## Summary of density of states near the Fermi level and formation energy in crystals of space group Fmm2 that contain tungsten

This table covers 9 crystals of space group Fmm2 that contain tungsten. Their density of states near the Fermi level and formation energy were calculated in VASP 6.6.1 at the r2SCAN level. Mean atomic mass is set by the formula alone and is not a calculated quantity.

| crystal | mean atomic mass (u) | DOS within 0.2 eV of the Fermi level (states/eV per atom) | formation energy (eV/atom) |
|---|---|---|---|
| TaW3Mo | 165.7 | 0.40 | -0.052 |
| TaWMo | 153.6 | 0.47 | -0.077 |
| Ag3W4 | 151.3 | 0.55 | 0.436 |
| NbWMo | 124.2 | 0.47 | -0.067 |
| Nb3W2Mo2 | 119.8 | 0.64 | -0.030 |
| W2MoSi4Ge2 | 80.1 | 0.09 | -0.198 |
| NbAl5AgW2 | 78.2 | 0.50 | -0.002 |
| TaWMoSi6 | 69.9 | 0.26 | -0.366 |
| NbWMoSi6 | 60.1 | 0.27 | -0.392 |

On the whole, entries whose density of states near the Fermi level is higher also show a higher formation energy. Despite a density of states near the Fermi level of 0.27 states/eV per atom, higher than the 0.09 states/eV per atom of W2MoSi4Ge2, NbWMoSi6 has a formation energy of -0.392 eV/atom, which is lower than the -0.198 eV/atom of W2MoSi4Ge2. The highest density of states near the Fermi level in the table belongs to Nb3W2Mo2 (0.64 states/eV per atom), the lowest to W2MoSi4Ge2 (0.09 states/eV per atom). Mean density of states near the Fermi level: 0.21 states/eV per atom for the 3 crystals that contain silicon, 0.51 states/eV per atom for the others.